### Crystals of space group I4/mcm compared by formation energies

The table lists formation energies for 14 crystals of space group I4/mcm, calculated with LDA in VASP. The mean atomic mass follows directly from each formula and is not an output of the calculations.

<table>
<tr><th>crystal</th><th>formation energy (eV/atom)</th><th>mean atomic mass (u)</th></tr>
<tr><td>CoPb2</td><td>0.216</td><td>157.78</td></tr>
<tr><td>ZnSnTe2</td><td>0.106</td><td>109.82</td></tr>
<tr><td>InSbSe2</td><td>−0.095</td><td>98.63</td></tr>
<tr><td>Ir3Ge</td><td>−0.107</td><td>162.32</td></tr>
<tr><td>TaSb2</td><td>−0.121</td><td>141.49</td></tr>
<tr><td>Na2Au</td><td>−0.245</td><td>80.98</td></tr>
<tr><td>V4MoSi3</td><td>−0.564</td><td>48.00</td></tr>
<tr><td>ScInSe2</td><td>−0.969</td><td>79.43</td></tr>
<tr><td>PbTiO3</td><td>−2.675</td><td>60.61</td></tr>
<tr><td>Ba3VO5</td><td>−2.982</td><td>60.33</td></tr>
<tr><td>MgTiO3</td><td>−3.130</td><td>24.03</td></tr>
<tr><td>CaTiO3</td><td>−3.583</td><td>27.19</td></tr>
<tr><td>SrTiO3</td><td>−3.603</td><td>36.70</td></tr>
<tr><td>SrHfO3</td><td>−3.815</td><td>62.82</td></tr>
</table>

Crystals with a higher mean atomic mass tend to have a higher formation energy. An exception: SrHfO3 has a higher mean atomic mass than V4MoSi3 (62.82 u against 48.00 u), yet its formation energy is lower (−3.815 eV/atom against −0.564 eV/atom). The formation energy ranges from −3.815 eV/atom for SrHfO3 to 0.216 eV/atom for CoPb2.